Maximum atomic spin moments for a set of crystals of space group Pmmm

For 11 crystals of space group Pmmm, we calculated the maximum atomic spin moments with PBE, using VASP. The results are collected in the table. For the structure relaxation, PBEsol was used, which is not the method behind the values shown here. Unlike the other columns, the mean atomic mass comes straight from the formula and not from the calculations.

| crystal | max. spin moment of an atom (μB) | mean atomic mass (u) |
|---|---|---|
| Fe2Ni3Pt3 | 3.05 | 109 |
| InFe3Ir4 | 3.07 | 131 |
| FeCo2Pt | 2.65 | 92 |
| Ti2NbVS8 | 0.65 | 41 |
| Mn3Ga2Co3N2 | 1.24 | 51 |
| InFe3Co2Ir2 | 2.91 | 98 |
| Ti2NbVSe8 | 1.09 | 73 |
| Co3Pd3Si2 | 1.40 | 69 |
| Fe3CoNi5Pt3 | 2.97 | 92 |
| CoNiPt2 | 1.89 | 127 |
| Ti2NbVO8 | 1.27 | 31 |

As a tendency, a crystal with a larger maximum atomic spin moment also has a higher mean atomic mass. One exception is Fe3CoNi5Pt3, whose maximum atomic spin moment of 2.97 μB is larger than the 1.89 μB of CoNiPt2, whilst its mean atomic mass, 92 u, is lower than 127 u. On average, the maximum atomic spin moment is 2.93 μB for the 5 crystals that contain iron. For the remaining crystals it is 1.26 μB. With 3.07 μB, the maximum atomic spin moment of InFe3Ir4 is the largest in this table. The maximum atomic spin moment of Ti2NbVS8, 0.65 μB, is the smallest.